### Crystals that contain yttrium: Fermi velocity and Drude plasma energy

Calculated values, PBEsol in the unnamed code: Fermi velocity and Drude plasma energy for 11 crystals that contain yttrium, one row per crystal.

<table>
<tr><th>crystal</th><th>mean Fermi velocity (×10⁵ m/s)</th><th>Drude plasma energy (eV)</th></tr>
<tr><td>YHfN2 (R-3m)</td><td>9.0</td><td>6.42</td></tr>
<tr><td>YSi2 (I4/mmm)</td><td>7.3</td><td>5.49</td></tr>
<tr><td>YAu2 (I4/mmm)</td><td>6.6</td><td>4.86</td></tr>
<tr><td>YC2 (P6/mmm)</td><td>6.3</td><td>7.75</td></tr>
<tr><td>YAu (CsCl type)</td><td>6.1</td><td>5.38</td></tr>
<tr><td>YB2 (P6/mmm)</td><td>6.0</td><td>5.29</td></tr>
<tr><td>YSi2 (R-3m)</td><td>5.6</td><td>4.38</td></tr>
<tr><td>YB2 (I4/mmm)</td><td>5.4</td><td>5.55</td></tr>
<tr><td>YNiC2 (Amm2)</td><td>3.6</td><td>3.11</td></tr>
<tr><td>YTe (WC type)</td><td>2.7</td><td>3.63</td></tr>
<tr><td>Y2Si (R-3m)</td><td>2.5</td><td>2.79</td></tr>
</table>

The Fermi velocity and the Drude plasma energy tend to rise together in this table, although a few rows break the pattern. One exception is YAu2: its Fermi velocity is higher than that of YB2 (I4/mmm) (6.6 ×10⁵ m/s against 5.4 ×10⁵ m/s), yet its Drude plasma energy is lower (4.86 eV against 5.55 eV). YSi2 (I4/mmm) and YC2 also go against the trend. YSi2 (I4/mmm) has the higher Fermi velocity of the two (7.3 ×10⁵ m/s against 6.3 ×10⁵ m/s), but its Drude plasma energy is lower than that of YC2 (5.49 eV against 7.75 eV). YHfN2 has the highest Fermi velocity in the table (9.0 ×10⁵ m/s), and Y2Si has the lowest Fermi velocity (2.5 ×10⁵ m/s).